## Calculated density of states near the Fermi level and maximum shift of a host atom across point defects in crystals that contain tantalum

For 19 point defects in crystals that contain tantalum, we calculated density of states near the Fermi level and maximum shift of a host atom with PBE as implemented in the unnamed plane-wave code, and the results are collected below.

| crystal | crystal structure | defect | DOS within 0.4 eV of the Fermi level (states/eV per atom) | max. shift of a host atom (Å) |
|---|---|---|---|---|
| TiTa3 | Fm-3m | Ti vacancy, cell of 31 atoms | 1.44 | 0.17 |
| Ta4Co2N | Fd-3m | C interstitial, cell of 29 atoms | 0.88 | 0.09 |
| Ti2TaVSi4 | Pmm2 | Ta-on-V antisite, cell of 32 atoms | 0.56 | 0.14 |
| TaNbC | P2/m | C vacancy (next to 3 Nb and 3 Ta), cell of 23 atoms | 0.53 | 0.11 |
| Ta2CN | P3m1 | N vacancy, cell of 35 atoms | 0.48 | 0.30 |
| TaNbCN | Pmm2 | Ta vacancy (next to 4 C and 2 N), cell of 31 atoms | 0.48 | 0.18 |
| TaNbW2S8 | – | Ta-on-W antisite, sheet, cell of 36 atoms | 0.44 | 0.06 |
| TaNb3AsP3 | Cm | P vacancy (site 3 of 3), cell of 23 atoms | 0.43 | 0.04 |
| Ti3Ta3Si2C4 | P3m1 | Si interstitial, cell of 49 atoms | 0.40 | 0.84 |
| TaW3Si8 | I4/mmm | Si vacancy (next to 5 Si, 2 Ta and 3 W), cell of 23 atoms | 0.36 | 0.11 |
| TaNbMoSi6 | P2 | Si vacancy (next to 1 Mo, 1 Nb, 9 Si and 3 Ta), cell of 35 atoms | 0.35 | 0.16 |
| TiTaSi4 | F222 | Ta vacancy, cell of 35 atoms | 0.34 | 0.20 |
| HfTa3C4 | R-3m | H interstitial, +3% biaxial strain in the (111) plane, cell of 33 atoms | 0.31 | 0.19 |
| Ta3Nb2C5 | R-3m | Ta vacancy (site 1 of 2), cell of 39 atoms | 0.31 | 0.10 |
| TaW2N3 | P-6m2 | N vacancy (next to 6 W), cell of 23 atoms | 0.29 | 0.05 |
| HfTaC2 | R-3m | Ta-on-Hf antisite, cell of 28 atoms | 0.28 | 0.03 |
| HfTa2Nb2C5 | R3m | Nb vacancy (site 2 of 2), cell of 29 atoms | 0.27 | 0.10 |
| TaNbN2 | Amm2 | Ta vacancy, +3% biaxial strain in the (11-20) plane, cell of 31 atoms | 0.26 | 0.15 |
| Ta3Nb2VN6 | P3 | N vacancy (next to 1 Nb, 3 Ta and 1 V), cell of 35 atoms | 0.23 | 0.09 |

At one end of the density of states near the Fermi level range we find the Ti vacancy in TiTa3 with 1.44 states/eV per atom, and at the other end the N vacancy in Ta3Nb2VN6 with 0.23 states/eV per atom. The maximum shift of a host atom and the density of states near the Fermi level appear to vary independently across this table. A mean density of states near the Fermi level of 0.69 states/eV per atom holds for the 4 crystals that contain titanium, while the rest average 0.39 states/eV per atom.